### Computed electron affinity, ionisation energy and band gap of films with (110) faces

I calculated the electron affinity, ionisation energy and band gap of 9 films with (110) faces with PBE+rVV10L, using VASP, and collected the results in the following table. The atomic positions and cell shapes came from an earlier relaxation with PBE.

| crystal | crystal structure | film | electron affinity (eV) | ionisation energy (eV) | band gap (eV) |
|---|---|---|---|---|---|
| NaLiCl2(110) | – | 8 Å, Li at the surface | 2.428 | 6.9 | 4.46 |
| KNaCl2(110) | – | 8 Å, K at the surface | 1.328 | 5.6 | 4.27 |
| CsI(110) | CsCl type | 16.5 Å | 1.710 | 5.0 | 3.25 |
| K2IBr(110) | P4/mmm | 11.9 Å | 2.058 | 5.3 | 3.20 |
| NaAgCl2(110) | – | 8 Å, Ag at the surface | 4.420 | 6.6 | 2.20 |
| NaLaO2(110) | I4_1/amd | 10.2 Å | 1.794 | 3.6 | 1.80 |
| SiGe(110) | zinc blende | 15.8 Å, H-capped | 3.607 | 4.5 | 0.87 |
| TiSnS4(110) | Imma | 7.6 Å | 5.591 | 6.2 | 0.62 |
| BAs(110) | zinc blende | 20.4 Å | 4.819 | 5.1 | 0.28 |

- Crystals with a larger electron affinity tended to have a smaller band gap.
- An exception to this was NaLiCl2(110): its electron affinity (2.428 eV) was larger than that of CsI(110) (1.710 eV), but its band gap (4.46 eV) was larger than that of CsI(110) (3.25 eV).
- The electron affinity ranged from 1.328 eV for KNaCl2(110) to 5.591 eV for TiSnS4(110).